For 8 crystals that contain bromine, the mean nearest-neighbour distance and effective hole mass come from calculations with PW91 in SIESTA. The table collects them. The mean atomic mass is not a result of the calculations. It follows from the formula.

```
crystal,structure,mean nearest-neighbour distance (Å),hole mass (mₑ),mean atomic mass (u)
NaBr,CsCl type,3.204,1.013,51
KAgBr2,P-3m1,3.053,1.157,77
Cs2Sn2Br3Cl3,Amm2,2.994,0.140,85
Na3BrCl2,P-6m2,2.887,1.148,37
KHfPBr2,P-6m2,2.742,1.217,82
Na3BrO,Pm-3m,2.502,1.506,33
Na6BrClO2,Fm-3m,2.483,1.638,29
KBrO4,I4_1/a,1.860,4.787,30
```

Crystals with a larger effective hole mass mostly have a smaller mean nearest-neighbour distance. NaBr and Cs2Sn2Br3Cl3 go against this. NaBr has a larger effective hole mass (1.013 mₑ against 0.140 mₑ), yet its mean nearest-neighbour distance is larger (3.204 Å against 2.994 Å). Of all crystals in the table, KBrO4 has the largest effective hole mass and Cs2Sn2Br3Cl3 the smallest.